**Results for crystals that contain aluminium: volume per atom and shear modulus**

Each of the 10 crystals that contain aluminium in the table was calculated with MACE-MPA-0+D3(BJ) in MACE 0.3.16, and the table gives the resulting volume per atom and shear modulus.

| crystal | structure | volume per atom (Å³) | shear modulus (GPa) |
|---|---|---|---|
| LuAl3O6 | R3 | 9.6 | 104.92 |
| AlGa3In2Sb5As | Cm | 29.6 | 23.65 |
| LaAlTe3 | P3m1 | 34.7 | 10.56 |
| Y2Sc2AlN5 | C2/m | 12.0 | 123.25 |
| Al2CdSnO6 | P-3m1 | 11.6 | 50.58 |
| ScAl2InN4 | Pmmm | 10.3 | 142.00 |
| Zn2Al2GaInO8 | C2/m | 10.7 | 78.69 |
| MgAl2Se2S2 | R-3m | 22.2 | 24.66 |
| AlInS3 | R32 | 19.4 | 32.39 |
| Al6SbAs3P2 | Cm | 22.6 | 36.40 |

- Crystals with a higher shear modulus tend to have a smaller volume per atom, though not in every case.
- A departure from this pattern is seen for Y2Sc2AlN5 and Zn2Al2GaInO8. Their shear moduli are 123.25 GPa and 78.69 GPa, so Y2Sc2AlN5 has the higher shear modulus, but the volumes per atom are 12.0 Å³ and 10.7 Å³, so the volume per atom of Y2Sc2AlN5 is larger.
- Averaged over the 3 crystals that contain oxygen, the volume per atom is 10.6 Å³, while the remaining crystals average 21.5 Å³.